Crystals of three elements: maximum zone-centre phonon frequency without LO shift and shear modulus

This entry collects maximum zone-centre phonon frequency without LO shift and shear modulus of 8 crystals of three elements. We calculated everything with PBE, using VASP. The mean atomic mass is not a calculated result. It follows directly from the formula.

```
crystal,structure,"max. phonon at Γ, no LO shift (cm⁻¹)",shear modulus (GPa),mean atomic mass (u)
TiNbRu2,P4/mmm,288.9,85,85.7
RbTaO3,P4mm,599.6,65,62.9
AlWN2,P3m1,756.9,104,59.7
MnIrB4,Pmm2,892.1,151,48.4
Sc3In2N5,C2/m,560.3,111,43.5
Ca3AsN,Pm-3m,348.3,52,41.8
SiGeO4,P-42_1m,847.4,157,27.5
SiGeO4,Cmmm,845.6,157,27.5
```

In most cases the crystal with the higher shear modulus also has the higher maximum zone-centre phonon frequency without LO shift. SiGeO4 (Cmmm) and MnIrB4 don't fit this. The shear modulus of SiGeO4 (Cmmm) is higher (157 GPa vs. 151 GPa), but its maximum zone-centre phonon frequency without LO shift of 845.6 cm⁻¹ is lower than the 892.1 cm⁻¹ of MnIrB4. The maximum zone-centre phonon frequency without LO shift runs from 288.9 cm⁻¹ for TiNbRu2 up to 892.1 cm⁻¹ for MnIrB4.